The change in volume per atom, substitution energy and maximum gap near the Fermi level shown for the following 9 tellurium-doped crystals were obtained by calculation, with PBE as the method and the unnamed code as the code.

| crystal | crystal structure | defect | change in volume (%) | substitution energy (eV) | max. gap near the Fermi level (eV) |
|---|---|---|---|---|---|
| ZnSnP2 | P-4m2 | Te-doped, cell of 32 atoms | 3.25 | 0.663 | 0.295 |
| AlGaCu2Se4 | I-4 | Te-doped, cell of 32 atoms | 1.51 | 0.637 | 0.379 |
| Al3AsP2 | P3m1 | Te-doped, cell of 24 atoms | 1.45 | 1.218 | 1.097 |
| KSbSe2 | P2/c | Te-doped, cell of 32 atoms | 1.32 | 0.471 | 1.132 |
| GaP | zinc blende | Te-doped, cell of 54 atoms | 2.28 | 1.454 | 1.378 |
| AuBr | Fddd | Te-doped, +2% biaxial strain in the (110) plane, cell of 32 atoms | 0.39 | 0.884 | 1.380 |
| Al3As2P | Imm2 | Te-doped, cell of 30 atoms | 1.18 | 1.199 | 1.456 |
| Al2AsP | Cm | Te-doped, cell of 48 atoms | 0.70 | 1.155 | 1.458 |
| BaIF | P4/nmm | Te-doped, cell of 24 atoms | 0.09 | 2.390 | 3.058 |

Among these crystals, Te-doped BaIF has the largest maximum gap near the Fermi level (3.058 eV) and Te-doped ZnSnP2 the smallest (0.295 eV). On the whole, the change in volume per atom and the maximum gap near the Fermi level move in opposite directions: a larger change in volume per atom mostly goes with a smaller maximum gap near the Fermi level. One exception is Te-doped GaP. Its change in volume per atom of 2.28 % is larger than the 1.45 % of Te-doped Al3AsP2, but its maximum gap near the Fermi level, 1.378 eV, is larger than that of Te-doped Al3AsP2, 1.097 eV.

All defects are taken as neutral. Their energies refer to atoms exchanged with the pure elements.